For 9 films that contain indium, band gap, ionisation energy and electron affinity were calculated with PBEsol+D3(BJ) using SIESTA 5.4.2. The results are given below. Atomic positions and cell parameters were taken from a preceding r2SCAN relaxation.

| crystal | crystal structure | film | band gap (eV) | ionisation energy (eV) | electron affinity (eV) |
|---|---|---|---|---|---|
| In5Sb2P3(100) | Imm2 | 4.3 Å | 1.605 | 5.1 | 3.49 |
| Al2InSb3(100) | Imm2 | 4.4 Å | 1.451 | 4.9 | 3.50 |
| In5Sb2AsP2(11-20) | R3m | 8.7 Å | 0.970 | 4.8 | 3.84 |
| InCdSbS(11-20) | R3m | 6.6 Å | 1.208 | 5.1 | 3.85 |
| Ga2InSb3(100) | I-4m2 | 8.9 Å | 0.569 | 4.4 | 3.87 |
| AlIn2P2N(11-20) | P3m1 | 7.7 Å | 0.968 | 5.3 | 4.29 |
| Al2GaInSb2P2(010) | Cm | 6.2 Å | 0.621 | 4.9 | 4.32 |
| AlIn2Sb3(100) | I-4m2 | 6.8 Å | 0.160 | 4.6 | 4.45 |
| GaInS3(11-20) | R3c | 9.5 Å | 1.081 | 6.3 | 5.18 |

Crystals with a larger band gap mostly have a smaller electron affinity. Compare GaInS3(11-20) (band gap 1.081 eV, electron affinity 5.18 eV) with Ga2InSb3(100) (band gap 0.569 eV, electron affinity 3.87 eV). Here the crystal with the larger band gap has the larger electron affinity.